Each row gives one of 8 crystals that contain oxygen. The columns hold the bulk modulus, transverse speed of sound and density, as calculated with rigid-ion Morse in LAMMPS 22 Jul 2025.

| crystal | structure | bulk modulus (GPa) | transverse speed of sound (km/s) | density (g/cm³) |
|---|---|---|---|---|
| MgSiO3 | R3c | 208.3 | 4.990 | 3.7 |
| Li2Al2SiGe3O12 | P1 | 112.7 | 3.604 | 4.0 |
| Mg2Ge3O8 | C2/m | 160.2 | 3.504 | 4.8 |
| Mg2SnO4 | Pbam | 144.4 | 3.918 | 4.9 |
| ZrSi2GeO8 | C2/m | 292.0 | 5.182 | 5.0 |
| Ba3SrZr2O8 | Amm2 | 112.2 | 3.103 | 5.7 |
| BaSr2Zr2SnO9 | Cmmm | 171.1 | 4.071 | 5.9 |
| Zn2SiSnO6 | P2_1/c | 196.9 | 3.931 | 6.4 |

In this table, the bulk modulus tends to be higher where the transverse speed of sound is higher. Li2Al2SiGe3O12 has a higher transverse speed of sound than Mg2Ge3O8, at 3.604 km/s against 3.504 km/s. Yet its bulk modulus is lower, at 112.7 GPa against 160.2 GPa.

Of all entries, ZrSi2GeO8 shows the highest bulk modulus (292.0 GPa). The lowest bulk modulus belongs to Ba3SrZr2O8 (112.2 GPa). Averaged over the 4 crystals that contain silicon, the bulk modulus is 202.5 GPa. Averaged over all others, it is 147.0 GPa.